## The Sommerfeld coefficients of crystals that contain vanadium

This table gives the Sommerfeld coefficients for 7 crystals that contain vanadium. The values come from calculations with PBEsol+DMFT, done in w2dynamics. The structures used here come from an earlier relaxation with rev-vdW-DF2. DMFT describes the paramagnet at 600 K. Unlike the other columns, the mean atomic mass comes from the formula alone.

| crystal | mean atomic mass (u) | Sommerfeld coefficient γ (mJ/(K²·mol of atoms)) |
|---|---|---|
| VMo3S8 (P-6m2) | 49.61 | 1.00 |
| VS2 (R3m) | 38.35 | 2.87 |
| VSeS (R-3m) | 53.99 | 3.06 |
| VSe2 (CdI2 type) | 69.63 | 3.19 |
| VSe2 (R3m) | 69.63 | 3.89 |
| HfVSe4 (P-3m1) | 90.89 | 4.56 |
| VTe2 (P6_3mc) | 102.05 | 5.18 |

The table shows a link between the two properties. A larger Sommerfeld coefficient mostly comes with a higher mean atomic mass. VS2 does not fit the pattern when set beside VMo3S8. Its Sommerfeld coefficient is larger (2.87 mJ/(K²·mol of atoms) against 1.00 mJ/(K²·mol of atoms)). Its mean atomic mass is lower (38.35 u against 49.61 u). The 3 crystals that contain sulfur have a mean Sommerfeld coefficient of 2.31 mJ/(K²·mol of atoms). For the others, the mean is 4.21 mJ/(K²·mol of atoms).